For 8 crystals of space group P4/mmm that contain oxygen, we calculated the lattice parameters a with SevenNet-0+D3(BJ) in SevenNet 0.13.0, and the results are listed in the table. One column is not a result of the calculations at all: the mean atomic mass is given by the formula.

```
crystal,a (Å),mean atomic mass (u)
SrTi2SnO6,3.920,39.8
SrTi2PbO6,3.928,48.7
Mg2ScNbO6,3.968,28.2
Ba2ScNbO6,4.142,50.9
SrCaZr2O6,4.159,40.6
Sr2HfTiO6,5.672,49.8
Ba2HfTiO6,5.778,59.7
Ba2ZrTiO6,5.811,51.0
```

- If we sort the table by lattice parameter a, Ba2ZrTiO6 comes out on top with 5.811 Å and SrTi2SnO6 at the bottom with 3.920 Å.
- You will see that lattice parameter a and mean atomic mass tend to rise together: where the lattice parameter a is larger, the mean atomic mass is mostly higher as well.
- Mg2ScNbO6 and SrTi2SnO6 run against this: Mg2ScNbO6 has the larger lattice parameter a (3.968 Å against 3.920 Å), yet its mean atomic mass is lower (28.2 u against 39.8 u).